**Calculated band gaps for crystals of space group R3m**

For 10 crystals of space group R3m, the table gives the band gaps as calculated in VASP 6.6.1 at the HSE06 level. The geometries used here come from earlier relaxations with PBE. No calculation is needed for the mean atomic mass, since the formula determines it.

```
crystal      mean atomic mass (u)  band gap (eV)
Hg5Te4S                     154.5            0.0
Hg2TeSe                     151.9            0.0
In2BiSb                     140.1            0.0
AlIn3Sb4                    107.3            0.5
GaIn3SbAs3                   95.1            0.2
Cd2SeS                       84.0            1.6
Al2Ga3SbAs4                  68.5            0.6
ScGaAs2                      66.1            1.4
AlInO3                       38.0            3.6
Ga3PO7                       32.0            5.0
```

For the 4 entries that contain antimony, the mean band gap comes to 0.3 eV. The other entries average 1.9 eV. Compared pair by pair, the crystal whose mean atomic mass is higher usually has the smaller band gap. The tendency does not hold for AlIn3Sb4 and GaIn3SbAs3. Although AlIn3Sb4 has a higher mean atomic mass (107.3 u against 95.1 u), its band gap of 0.5 eV is larger than the 0.2 eV of GaIn3SbAs3.